The table lists 16 films with (001) faces. For each crystal it gives the mean nearest-neighbour distance and band gap. All values were calculated with r2SCAN in GPAW 26.7.0.

| crystal | crystal structure | film | mean nearest-neighbour distance (Å) | band gap (eV) |
|---|---|---|---|---|
| AlN(001) | – | 8 Å, Al at the surface | 2.01 | 3.8 |
| MgS(001) | rock salt | 10.4 Å | 2.56 | 3.6 |
| AgCl(001) | rock salt | 8.2 Å | 2.75 | 1.6 |
| Al(001) | fcc | 10.0 Å | 2.82 | 0.0 |
| AlGaS3(001) | C2/m | 20.3 Å | 2.28 | 1.8 |
| BiVO4(001) | I4_1/a | 8.7 Å | 1.83 | 2.2 |
| MgC2(001) | I4/mmm | 14.1 Å | 1.57 | 2.5 |
| CsI(001) | rock salt | 11.7 Å | 3.87 | 4.5 |
| In(001) | I4/mmm | 6.8 Å | 3.28 | 0.0 |
| MoB(001) | Cmcm | 10.7 Å | 2.05 | 0.0 |
| CoGe(001) | P2_13 | 6.9 Å | 2.35 | 0.0 |
| AlMoB(001) | Cmcm | 4.6 Å | 2.14 | 0.0 |
| MgO(001) | rock salt | 6.3 Å | 2.10 | 4.2 |
| Au(001) | fcc | 12.4 Å | 2.92 | 0.0 |
| In3Ru(001) | P4_2/mnm | 3.6 Å | 2.69 | 0.0 |
| CsI3(001) | Pnma | 10.1 Å | 3.16 | 2.1 |

No clear link between the band gap and the mean nearest-neighbour distance appears in this table. Of all crystals here, CsI(001) has the largest mean nearest-neighbour distance. Its value is 3.87 Å. The smallest mean nearest-neighbour distance is that of MgC2(001), at 1.57 Å.